Density of states near the Fermi level, maximum atomic spin moment and density of crystals of three elements

This table holds the density of states near the Fermi level, maximum atomic spin moment and density that I calculated for 8 crystals of three elements. The calculations were done with PBEsol in the unnamed code.

| crystal | DOS within 0.2 eV of the Fermi level (states/eV per atom) | max. spin moment of an atom (μB) | density (g/cm³) |
|---|---|---|---|
| CoNi2Cu2 (R3m) | 1.0 | 1.63 | 9.407 |
| Mn3AlCo4 (Im-3m) | 0.6 | 2.56 | 8.008 |
| TiCoF6 (Fm-3m) | 0.8 | 2.58 | 3.197 |
| Fe4Co3Pt (P4/mmm) | 1.0 | 2.76 | 10.574 |
| MnCuSb (half-Heusler) | 0.5 | 3.80 | 7.484 |
| Fe2RuSn (F-43m) | 0.6 | 2.86 | 9.939 |
| LuMnRh2 (Heusler) | 0.5 | 3.71 | 11.506 |
| CoNi6Pd (P4/mmm) | 1.4 | 1.81 | 9.791 |

The density of states near the Fermi level and the maximum atomic spin moment tend to move in opposite directions: a higher density of states near the Fermi level usually comes with a smaller maximum atomic spin moment. An exception is Fe4Co3Pt: its density of states near the Fermi level (1.0 states/eV per atom) is higher than that of Mn3AlCo4 (0.6 states/eV per atom), yet its maximum atomic spin moment (2.76 μB) is larger than that of Mn3AlCo4 (2.56 μB). Of all the crystals, MnCuSb has the largest maximum atomic spin moment, at 3.80 μB, and CoNi2Cu2 has the smallest, at 1.63 μB.